# Films with (110) faces: calculated ionisation energy, electron affinity and minimum direct gap

For 9 films with (110) faces, the ionisation energy, electron affinity and minimum direct gap were calculated in Quantum ESPRESSO at the PW91 level and are listed below. Before these calculations, all structures were relaxed using PBE.

| crystal | crystal structure | film | ionisation energy (eV) | electron affinity (eV) | minimum direct gap (eV) |
|---|---|---|---|---|---|
| SiGe(110) | zinc blende | 11.9 Å, H-capped | 4.570 | 3.53 | 1.04 |
| NbN(110) | I4_1md | 5.1 Å | 3.042 | 2.90 | 0.30 |
| Cs2PtI2Br4(110) | – | 8 Å, I at the surface | 5.781 | 4.77 | 1.03 |
| LiZnP(110) | – | 14 Å, Li at the surface | 4.157 | 3.01 | 1.32 |
| MgSiN2(110) | I-42d | 4.9 Å | 5.051 | 3.06 | 2.20 |
| Cs2PtBr6(110) | – | 8 Å, Br at the surface | 6.411 | 4.75 | 1.66 |
| PbS(110) | rock salt | 4.3 Å | 4.858 | 3.11 | 1.90 |
| GeSn(110) | zinc blende | 11.0 Å, H-capped | 4.533 | 4.27 | 0.27 |
| Li5Zn7In2P7(110) | – | 14 Å, In at the surface | 3.917 | 3.09 | 0.94 |

The largest electron affinity in the table belongs to Cs2PtI2Br4(110) (4.77 eV), the smallest to NbN(110) (2.90 eV). Crystals with a higher ionisation energy mostly have a larger electron affinity as well, though not in every case. Compare MgSiN2(110) with GeSn(110). The ionisation energy of MgSiN2(110) is higher (5.051 eV against 4.533 eV), yet its electron affinity (3.06 eV) is smaller than that of GeSn(110) (4.27 eV).